We calculated the net spin moments per atom of 7 crystals of space group P4/mmm using PBE+rVV10L as implemented in VASP, and the results are collected in the following table. Structural relaxation preceded these calculations and was done with PBE. The mean atomic mass given in the table follows from the composition alone and does not depend on the calculations.

```
crystal    net moment per atom (μB)  mean atomic mass (u)
La2AlRuO6                       0.1                 50.19
Sr2NbRuO6                       0.1                 46.52
TaIn6Mo                         0.1                120.73
La2AlFeO6                       0.2                 45.66
Sr2NbFeO6                       0.4                 42.00
MnGa                            1.2                 62.33
GaFe6Pt                         1.8                 74.98
```

No systematic connection between the mean atomic mass and the net spin moment per atom is apparent in these data.

Whether each of these crystals can actually be made cannot be decided from such calculations, and some are known only on paper.